Work function, density of states near the Fermi level and mean nearest-neighbour distance of films with (110) faces that contain tungsten

The following table gives the work function, density of states near the Fermi level and mean nearest-neighbour distance of 10 films with (110) faces that contain tungsten, as calculated with PBEsol in the unnamed code.

```
crystal,crystal structure,film,work function (eV),DOS within 0.2 eV of the Fermi level (states/eV per atom),mean nearest-neighbour distance (Å)
TiWSi2Ge2(110),F222,6.2 Å,4.4,0.58,2.50
W3SO5(110),–,"10 Å, S at the surface",4.8,0.43,2.00
Ta10CuRuW8(110),–,"9 Å, Cu at the surface",4.8,0.79,2.68
WO2(110),P4_2/mnm,10.5 Å,4.9,0.35,1.94
Ta5RuW4(110),P4/mmm,6.8 Å,4.9,1.00,2.70
WP2(110),C2/m,8.7 Å,5.0,0.48,2.37
WSi2(110),I4/mmm,6.8 Å,4.4,0.68,2.53
Ni5Ru2W3(110),–,"9 Å, Ru at the surface",4.8,1.06,2.51
NbWO2(110),–,"8 Å, W at the surface",4.5,0.49,2.07
Ta3WMo2(110),P4/mmm,6.8 Å,4.8,1.07,2.74
```

In most cases, a higher density of states near the Fermi level was accompanied by a larger mean nearest-neighbour distance. This did not hold for Ni5Ru2W3(110) and Ta10CuRuW8(110). The density of states near the Fermi level of Ni5Ru2W3(110), 1.06 states/eV per atom, exceeded that of Ta10CuRuW8(110), 0.79 states/eV per atom, but the mean nearest-neighbour distance of Ni5Ru2W3(110) was smaller, at 2.51 Å against 2.68 Å.